# Calculated elastic constant C11, band gap, elastic constant C44 and density of states near the Fermi level of crystals that contain magnesium

This table holds calculated elastic constant C11, band gap, elastic constant C44 and density of states near the Fermi level for 6 crystals that contain magnesium. The method is PW91, the program SIESTA.

```
crystal     structure  C11 (GPa)  band gap (eV)  C44 (GPa)  DOS within 0.2 eV of the Fermi level (states/eV per atom)
MgW2      cubic Laves        236            0.0         83                                                        1.0
MgAu        CsCl type        128            0.0         64                                                        0.3
MgAg        CsCl type         86            0.0         52                                                        0.3
MgHg2N2         P-3m1        137            0.0         48                                                        0.4
LiMg        CsCl type         40            0.0         35                                                        0.4
Mg2CdSb2        P-3m1         58            0.0          5                                                        0.2
```

At 83 GPa, the elastic constant C44 of MgW2 is the highest in the table. At 5 GPa, that of Mg2CdSb2 is the lowest. Crystals with a higher elastic constant C11 mostly have a higher elastic constant C44 as well. MgHg2N2 and MgAu run against this: MgHg2N2 has the higher elastic constant C11 (137 GPa against 128 GPa), yet its elastic constant C44 is lower (48 GPa against 64 GPa).

PW91 usually gives band gaps below the measured values.